Mean nearest-neighbour distance and minimum direct gap in films with (001) faces

Below are mean nearest-neighbour distance and minimum direct gap for 11 films with (001) faces. The values come from PBEsol calculations run in the unnamed code.

| crystal | crystal structure | film | mean nearest-neighbour distance (Å) | minimum direct gap (eV) |
|---|---|---|---|---|
| ZrSeO(001) | P2_13 | 5.8 Å | 2.150 | 1.8 |
| ThGeO4(001) | I4_1/a | 5.7 Å | 1.863 | 3.7 |
| SnSe(001) | rock salt | 8.9 Å | 2.876 | 0.2 |
| SrHfO3(001) | Pnma | 8.6 Å | 2.101 | 3.6 |
| TaInSe2S2(001) | P2_1/c | 12.7 Å | 2.474 | 0.5 |
| SnO2(001) | Pbcn | 10.5 Å | 2.022 | 0.6 |
| TiO2(001) | I4_1/amd | 16.7 Å | 1.927 | 1.8 |
| ZnSb(001) | Pbca | 8.1 Å | 2.582 | 0.5 |
| CdO(001) | P4_2/mnm | 5.4 Å | 2.134 | 0.5 |
| WPbO4(001) | I4_1/a | 14.9 Å | 1.916 | 3.2 |
| WPbS4(001) | I4_1/a | 3.9 Å | 2.314 | 1.1 |

Crystals with a larger minimum direct gap mostly have a smaller mean nearest-neighbour distance. The tendency does not always hold. For ZrSeO(001), the minimum direct gap is larger than for SnO2(001) (1.8 eV against 0.6 eV), and still its mean nearest-neighbour distance is larger (2.150 Å against 2.022 Å). The same break shows for SrHfO3(001) against TiO2(001). With the larger minimum direct gap, 3.6 eV against 1.8 eV, SrHfO3(001) still has a mean nearest-neighbour distance that is larger, 2.101 Å against 1.927 Å.